# Crystals that contain silicon and their calculated volume per atom and density

The volume per atom and density given here for 16 crystals that contain silicon were obtained by calculation, with r2SCAN as the method and VASP as the code. The mean atomic mass is taken from the chemical formula and does not depend on the calculations.

```
crystal       structure  volume per atom (Å³)  mean atomic mass (u)  density (g/cm³)
CaSi2            P4_332                  21.4                  32.1             2.49
Si3Sn4C9           P3m1                  13.2                  41.7             5.24
ZrSi2SnO8          Pmmm                  10.3                  32.8             5.28
Si2Ge3Sn3            Cm                  26.5                  78.8             4.94
Si3N4              P31c                  10.4                  20.0             3.19
SiSn7              P3m1                  33.2                 107.4             5.36
LaIrSi3            I4mm                  18.2                  83.1             7.60
LiGaSi     half-Heusler                  16.7                  34.9             3.47
SiGe3Sn2           P3m1                  26.3                  80.6             5.09
TiTa3Si8           C222                  14.4                  67.9             7.85
TaWSi2Ge2          F222                  15.0                  94.4            10.44
WMoSi3Ge           P4mm                  13.8                  72.8             8.75
Si3Ge                Cm                  21.5                  39.2             3.02
ZnAl2SiN4            Pm                  10.4                  25.4             4.07
MgSiSnO5           Amm2                  11.1                  31.4             4.69
SiGePb4          P4/mmm                  30.1                 154.9             8.56
```

Looking at the volume per atom column, SiSn7 stands at the top with 33.2 Å³, whereas ZrSi2SnO8, at 10.3 Å³, has the smallest volume per atom of the table. Across the table, crystals with a larger volume per atom mostly have a higher mean atomic mass as well, although the link is not strict. One exception is CaSi2 compared with WMoSi3Ge. Although the volume per atom of CaSi2 is larger, at 21.4 Å³ against 13.8 Å³, its mean atomic mass of 32.1 u is lower than the 72.8 u of WMoSi3Ge.